### Formation energy and net spin moment per atom for a set of crystals that contain barium

Below are the formation energy and net spin moment per atom of 20 crystals that contain barium. The values are results of PBEsol calculations carried out with VASP.

\begin{tabular}{lrrr}
\hline
crystal & structure & formation energy (eV/atom) & net moment per atom (μB) \\
\hline
BaMnCu2 & P4/mmm & 0.360 & 0.988 \\
BaFe2Se3 & Pnma & -0.783 & 0.925 \\
Ba2Co2S2OF2 & I4/mmm & -1.929 & 0.607 \\
Ba2LaCo3O7 & Pmmm & -2.012 & 0.514 \\
Ba2MnWO6 & Fm-3m & -2.527 & 0.497 \\
Ba2MnCu2Se2O2 & I4/mmm & -1.453 & 0.470 \\
Ba2FeSnO6 & P4/mmm & -2.131 & 0.367 \\
BaNbMnP2 & I-4m2 & -0.813 & 0.365 \\
BaSrRu2O6 & Fm-3m & -1.885 & 0.300 \\
BaMo2O6 & P-31m & -2.303 & 0.210 \\
Ba2Zr2Co3O8 & I4/mmm & -1.925 & 0.201 \\
Ba2HfRuO6 & Fm-3m & -2.729 & 0.200 \\
BaSc2FeO6 & R-3 & -2.611 & 0.200 \\
Ba2NiMoO6 & Fm-3m & -2.293 & 0.200 \\
BaVS3 & P6\_3/mmc & -1.451 & 0.131 \\
Ba2Sr2RhIrO8 & Amm2 & -2.027 & 0.091 \\
Ba2CoCuO6 & P-3m1 & -1.644 & 0.000 \\
BaMnGe2 & I4/mmm & -0.231 & 0.000 \\
Ba2CoNiSe4 & P4mm & -1.114 & 0.000 \\
BaMn2Si2 & I4/mmm & -0.252 & 0.000 \\
\hline
\end{tabular}

The values show no clear connection between net spin moment per atom and formation energy. Ba2FeSnO6 and BaNbMnP2 differ little in net spin moment per atom (0.367 μB against 0.365 μB) but clearly in formation energy (-2.131 eV/atom against -0.813 eV/atom).